The values in the table below are the band gap and formation energy of 17 crystals that contain oxygen, calculated with PBEsol using VASP.

```
crystal             band gap (eV)  formation energy (eV/atom)
Ba2CoB6O12 (R-3)            0.000                       -2.48
SnPbTeO2 (I4mm)             0.000                       -0.94
SrFe2SnO6 (Fm-3m)           0.000                       -1.65
Mg3Zn2CuO6 (Cm)             0.000                       -1.90
InCuO (C2/c)                0.000                       -0.46
LaNiO3 (R-3c)               0.000                       -2.30
RbRe2O6 (Fd-3m)             0.000                       -1.67
Sc2SnPbO6 (R32)             0.981                       -2.38
TiO2 (Pa-3)                 1.424                       -2.95
KYTi2O6 (Amm2)              2.138                       -3.12
ZrHf2GeO8 (Cmmm)            2.421                       -3.08
Zr7N4O8 (P-1)               2.593                       -2.87
LaLuSc2O6 (P4/mmm)          2.668                       -3.23
ScGaO3 (Pmn2_1)             3.000                       -2.57
BiPO4 (Cmcm)                3.764                       -2.04
ZrHfO4 (Pban)               4.187                       -3.59
Sc4HfSi2GeO14 (Cm)          4.420                       -3.16
```

The band gap and the formation energy broadly run against each other here, so that a larger band gap usually comes with a lower formation energy. An example that does not follow the pattern is BiPO4, whose band gap of 3.764 eV exceeds the 1.424 eV of TiO2, while the formation energy of BiPO4 (-2.04 eV/atom) is higher than that of TiO2 (-2.95 eV/atom). Calculations with PBEsol usually underestimate band gaps compared with measurements.